The table below lists the Fermi velocity, net spin moment per atom and density of states near the Fermi level of 9 crystals that contain cobalt, calculated with optB88-vdW in VASP. The geometries used were taken from prior relaxations with PBE. Unlike the other columns, the mean atomic mass came directly from the composition.

<table>
<tr><th>crystal</th><th>structure</th><th>mean Fermi velocity (×10⁵ m/s)</th><th>net moment per atom (μB)</th><th>mean atomic mass (u)</th><th>DOS within 0.2 eV of the Fermi level (states/eV per atom)</th></tr>
<tr><td>CoIrRu</td><td>Imm2</td><td>3.693</td><td>0.2</td><td>117.41</td><td>1.17</td></tr>
<tr><td>FeCo2</td><td>CdI2 type</td><td>2.933</td><td>1.9</td><td>57.90</td><td>1.07</td></tr>
<tr><td>CoNi2Pd</td><td>F-43m</td><td>2.170</td><td>0.8</td><td>70.68</td><td>1.35</td></tr>
<tr><td>MnFe2Co</td><td>Imm2</td><td>2.627</td><td>2.0</td><td>56.39</td><td>1.05</td></tr>
<tr><td>CoNiCu</td><td>Fmm2</td><td>2.514</td><td>0.7</td><td>60.39</td><td>1.29</td></tr>
<tr><td>MnCoRu2</td><td>Imm2</td><td>2.558</td><td>1.1</td><td>79.00</td><td>1.25</td></tr>
<tr><td>MnCoNi2</td><td>F-43m</td><td>1.411</td><td>1.5</td><td>57.81</td><td>1.56</td></tr>
<tr><td>FeCoNi2</td><td>F-43m</td><td>2.125</td><td>1.4</td><td>58.04</td><td>1.17</td></tr>
<tr><td>CoNi2Ru</td><td>F-43m</td><td>1.687</td><td>0.9</td><td>69.35</td><td>1.58</td></tr>
</table>

A larger net spin moment per atom mostly went together with a lower mean atomic mass. Against the tendency, MnCoRu2 shows a larger net spin moment per atom than CoNiCu (1.1 μB vs. 0.7 μB), while its mean atomic mass is higher (79.00 u vs. 60.39 u).

Averaged over the 3 crystals that contain iron, the net spin moment per atom was 1.8 μB. For the rest it was 0.9 μB. Of all entries, MnFe2Co had the largest net spin moment per atom (2.0 μB) and CoIrRu the smallest (0.2 μB).